Table of shortest interatomic distances for crystals that contain lanthanum

The table lists the shortest interatomic distances of 7 crystals that contain lanthanum, calculated with PBEsol in the unnamed plane-wave code. Mean atomic masses were computed from the formula of each crystal and are not results of the calculations.

| crystal | mean atomic mass (u) | shortest distance (Å) |
|---|---|---|
| LaBi (rock salt) | 174 | 3.278 |
| La5Si3 (P6_3/mcm) | 97 | 3.044 |
| LaN (P4/nmm) | 76 | 2.558 |
| La2WN4 (I4/mmm) | 74 | 1.980 |
| LaReN3 (cubic perovskite) | 73 | 1.961 |
| LaOF (P4/nmm) | 58 | 2.375 |
| LaB6 (Pm-3m) | 29 | 1.649 |

With some exceptions, the crystals with a larger shortest interatomic distance are also those with a higher mean atomic mass. LaOF and La2WN4 do not follow this trend. LaOF has the larger shortest interatomic distance (2.375 Å against 1.980 Å), but its mean atomic mass is lower (58 u against 74 u).